**Calculated effective electron mass, effective hole mass and band gap of crystals that contain scandium**

The values in the table below are the effective electron mass, effective hole mass and band gap of 11 crystals that contain scandium, calculated with revTPSS using VASP.

| crystal | electron mass (mₑ) | hole mass (mₑ) | band gap (eV) |
|---|---|---|---|
| YScB2S6 (R-3) | 0.9 | 0.625 | 1.8 |
| LaScB2S6 (R-3) | 1.0 | 0.697 | 2.1 |
| Sc3AlInN5 (R3m) | 0.4 | 0.583 | 0.9 |
| Sc4AlGaN6 (Cmmm) | 0.2 | 0.341 | 0.4 |
| Sc3GaN4 (P-43m) | 0.3 | 2.469 | 1.9 |
| KScSn2O6 (Amm2) | 0.2 | 1.599 | 1.3 |
| LaScAl2O6 (I-42m) | 1.2 | 1.006 | 3.1 |
| Y2ScAlN4 (P-42m) | 0.3 | 1.335 | 0.8 |
| ScAlN2 (P-4m2) | 0.6 | 1.904 | 2.0 |
| ScAgO2 (P6_3/mmc) | 0.6 | 1.658 | 2.2 |
| ScAuO2 (P6_3/mmc) | 0.6 | 0.645 | 1.9 |

The largest band gap belongs to LaScAl2O6 and the smallest band gap belongs to Sc4AlGaN6, with values of 3.1 eV and 0.4 eV. The band gap and the effective electron mass broadly go together here, so that a larger band gap usually comes with a larger effective electron mass. KScSn2O6 and Y2ScAlN4 go against the trend. With a band gap of 1.3 eV, KScSn2O6 lies above Y2ScAlN4 at 0.8 eV, while its effective electron mass is smaller, at 0.2 mₑ against 0.3 mₑ. ScAlN2 is likewise out of line when set next to YScB2S6. It has the larger band gap of the two (2.0 eV, against 1.8 eV for YScB2S6), while its effective electron mass of 0.6 mₑ is smaller than the 0.9 mₑ found for YScB2S6. Averaged over the 5 crystals that contain nitrogen, the band gap is 1.2 eV, compared with 2.1 eV for the rest.